For 13 crystals that contain tin, the minimum direct gaps were calculated with AM05, using ABINIT. The results are given in the table below. All calculations used structures that had been relaxed beforehand with PBE. The mean atomic mass is taken from the formula of each crystal and was not calculated.

```
crystal    structure  mean atomic mass (u)  minimum direct gap (eV)
Si3SnO8         Cmmm                 27.58                      3.0
Hf3SnO8         Cmmm                 65.18                      2.7
MgTa2SnO8       Amm2                 52.74                      2.4
TiSnPb2O6     P4/mmm                 67.70                      1.9
TiGe2SnO6     P4/mmm                 40.78                      1.9
CaTi2SnO6     P4/mmm                 35.05                      1.8
SnSiO4          Cmmm                 35.13                      1.7
SnTeO4          Cmmm                 51.72                      1.7
SnO2        I4_1/amd                 50.24                      1.5
Si9Sn            I-4                 37.15                      1.1
MgV2SnO8        Amm2                 31.07                      0.9
Ge3SnO8         Cmmm                 38.72                      0.8
TiSnS4         I-4m2                 49.14                      0.5
```

The mean atomic mass does not follow the minimum direct gap in any clear way across this set. At the upper end of the minimum direct gap values is Si3SnO8, with 3.0 eV. At the lower end is TiSnS4, with 0.5 eV.

Whether all of these crystals can be made is not something these calculations can tell. Some of them are known only on paper.